Calculated minimum direct gap and electron affinity of films that contain zinc

For 15 films that contain zinc, GPAW 26.7.0 calculations at the PBE level give the minimum direct gap and electron affinity shown below. The structures used here were relaxed with PBEsol in advance.

\begin{tabular}{lrrrr}
\hline
crystal & crystal structure & film & minimum direct gap (eV) & electron affinity (eV) \\
\hline
Mg2Zn2Te3S(010) & Cm & 4.3 Å & 3.000 & 2.798 \\
Zn2TeSe(11-20) & P3m1 & 4.1 Å & 2.738 & 3.010 \\
ZnTe(110) & zinc blende & 8.6 Å & 1.971 & 3.173 \\
Zn2PI(11-20) & P3m1 & 8.1 Å & 1.946 & 3.419 \\
Zn2TeS(11-20) & R3m & 8.1 Å & 1.987 & 3.466 \\
Zn5SeS4(010) & Cm & 7.7 Å & 2.451 & 3.547 \\
MgZnSe2(11-20) & P3m1 & 8.2 Å & 2.462 & 3.569 \\
HgZnTe2(11-20) & R3m & 6.7 Å & 1.186 & 3.811 \\
ZnSe(10-10) & wurtzite & 10.4 Å & 1.813 & 3.838 \\
TiZnO3(10-11) & R-3 & 8.4 Å & 2.801 & 3.886 \\
ZnHgSe2(11-20) & P3m1 & 8.3 Å & 1.312 & 4.285 \\
ZnGeN2(010) & Pna2\_1 & 9.6 Å & 1.710 & 4.294 \\
ZnHgS2(11-20) & P3m1 & 7.9 Å & 1.607 & 4.320 \\
ZnGa2S4(101) & I-42m & 18.6 Å & 1.953 & 4.321 \\
ZnO(100) & P4\_2/mnm & 8.3 Å & 1.148 & 4.429 \\
\hline
\end{tabular}

By and large, the crystals with the larger electron affinity are those with the smaller minimum direct gap. TiZnO3(10-11) and Zn2PI(11-20) break the pattern. The electron affinity of TiZnO3(10-11) is larger (3.886 eV against 3.419 eV), but its minimum direct gap is larger (2.801 eV against 1.946 eV). The tendency also fails for ZnGa2S4(101) and HgZnTe2(11-20). Although the electron affinity of ZnGa2S4(101) is larger (4.321 eV against 3.811 eV), its minimum direct gap is larger (1.953 eV against 1.186 eV).